For 18 crystals that contain manganese, we calculated the net spin moments per atom with PBEsol, running FLEUR. Here is what came out. For the geometry, we relied on structures relaxed earlier with r2SCAN. Unlike the other columns, the mean atomic mass comes straight from the formula rather than from the calculations.

\begin{tabular}{lrr}
\hline
crystal & mean atomic mass (u) & net moment per atom (μB) \\
\hline
MnPtBi (P4\_2/mmc) & 153.00 & 1.488 \\
MnGaPt2 (Heusler) & 128.71 & 1.027 \\
MnIr (P4/mmm) & 123.58 & 0.000 \\
SrMnAuAs2 (I-4m2) & 97.87 & 0.809 \\
Mn3Pb (Cu3Au type) & 93.00 & 2.666 \\
Mn2Ni5Pt (P4/mmm) & 74.80 & 1.190 \\
MnFeNi9Pt (Amm2) & 69.51 & 0.979 \\
ZrMn2 (cubic Laves) & 67.03 & 0.540 \\
MnCo2Ge (Heusler) & 61.36 & 1.251 \\
MnNi3 (Cu3Au type) & 57.75 & 1.169 \\
MnNi3 (I4/mmm) & 57.75 & 1.181 \\
MnAlCo2 (Pm-3m) & 49.95 & 1.020 \\
MnAlFe2 (Heusler) & 48.40 & 0.505 \\
MnS (rock salt) & 43.50 & 2.337 \\
MnCr2S4 (spinel) & 41.02 & 1.571 \\
MnO (rock salt) & 35.47 & 2.368 \\
MnNi2O4 (spinel) & 33.76 & 0.986 \\
CaMnO2 (P4/mmm) & 31.75 & 1.245 \\
\hline
\end{tabular}

The net spin moment per atom and the mean atomic mass don't seem to be connected in any clear way here. Of the crystals in the table, Mn3Pb has the largest net spin moment per atom, at 2.666 μB, and MnIr the smallest, at 0.000 μB.